Calculated volume per atom and density of crystals of two elements

The following data cover 10 crystals of two elements. Their volume per atom and density were calculated with HSE06, using the unnamed plane-wave code.

```
crystal	structure	volume per atom (Å³)	density (g/cm³)
SiC	P6_3mc	10.3	3.239
SiC	zinc blende	10.3	3.238
HfN	NiAs type	11.6	13.801
AmO2	fluorite	12.9	11.768
FePt3	P4/mmm	14.6	18.183
InN	zinc blende	15.5	6.922
MnGa4	Im-3m	17.4	6.364
Cu2S	Pn-3m	20.5	4.299
SiS2	P3_221	21.8	2.345
BaAu5	P6/mmm	23.5	13.230
```

No clear pattern links the density to the volume per atom in these data. Density, in g/cm³, is 1.6605 times the ratio of the mean atomic mass in u to the volume per atom in Å³.